### Calculated band gaps of crystals that contain aluminium

The table lists the band gaps of 8 crystals that contain aluminium, calculated with HSE03 in the unnamed plane-wave code. The calculations used structures that had previously been relaxed with r2SCAN. The column for mean atomic mass is derived from the formula, not from the calculations.

| crystal | mean atomic mass (u) | band gap (eV) |
|---|---|---|
| Al2GaB3N6 (P3m1) | 20.0 | 4.7 |
| TaAlO4 (Cmc2_1) | 45.3 | 4.7 |
| Mg3Al2SnO8 (Cm) | 26.7 | 4.4 |
| AlGaSb4N6 (Cm) | 55.6 | 1.7 |
| AlGaIn4N6 (Cm) | 53.3 | 1.3 |
| LiAlTe2 (P3m1) | 72.3 | 1.1 |
| Sc4AlN5 (Immm) | 27.7 | 1.1 |
| Al3NiPtRu (P4mm) | 72.6 | 0.0 |

In most cases, the crystals with the higher mean atomic mass have the smaller band gap. A departure from this pattern appears for AlGaSb4N6 and Sc4AlN5. The mean atomic mass is higher for AlGaSb4N6 (55.6 u) than for Sc4AlN5 (27.7 u), yet the band gap is larger for AlGaSb4N6 (1.7 eV) than for Sc4AlN5 (1.1 eV).